Crystals that contain gallium: calculated effective hole mass and band gap

For 10 crystals that contain gallium, the effective hole mass and band gap were calculated with PW91 in SIESTA 5.4.2 and are given in the table. The geometries used here come from an earlier relaxation with PBEsol. The mean atomic mass is fixed by the formula of each crystal.

| crystal | hole mass (mₑ) | band gap (eV) | mean atomic mass (u) |
|---|---|---|---|
| Al5GaSb6 (P3m1) | 0.172 | 0.637 | 77.9 |
| Ga2CdTe4 (I-4) | 0.207 | 1.199 | 108.9 |
| AlGa4AsP4 (Imm2) | 0.220 | 1.520 | 50.5 |
| AlGaInP3 (C222_1) | 0.246 | 1.597 | 50.7 |
| Al3GaIn2P6 (Cm) | 0.265 | 1.410 | 47.2 |
| ScAlGaN3 (I4mm) | 0.329 | 0.786 | 30.6 |
| AlGaB2N4 (Amm2) | 0.641 | 3.178 | 21.8 |
| Al2GaInS6 (R3) | 0.647 | 1.694 | 43.1 |
| Al5GaN6 (P3m1) | 0.757 | 3.619 | 24.1 |
| VGaC2 (P6_3mc) | 0.780 | 0.381 | 36.2 |

Of all entries, VGaC2 has the largest effective hole mass (0.780 mₑ) and Al5GaSb6 the smallest effective hole mass (0.172 mₑ). In general, the effective hole mass is smaller where the mean atomic mass is higher. VGaC2 has a higher mean atomic mass than AlGaB2N4, 36.2 u against 21.8 u. Its effective hole mass is nevertheless larger, 0.780 mₑ against 0.641 mₑ. Al2GaInS6 and ScAlGaN3 also depart from the tendency. Although Al2GaInS6 has the higher mean atomic mass of the two (43.1 u against 30.6 u), its effective hole mass of 0.647 mₑ is larger than the 0.329 mₑ found for ScAlGaN3.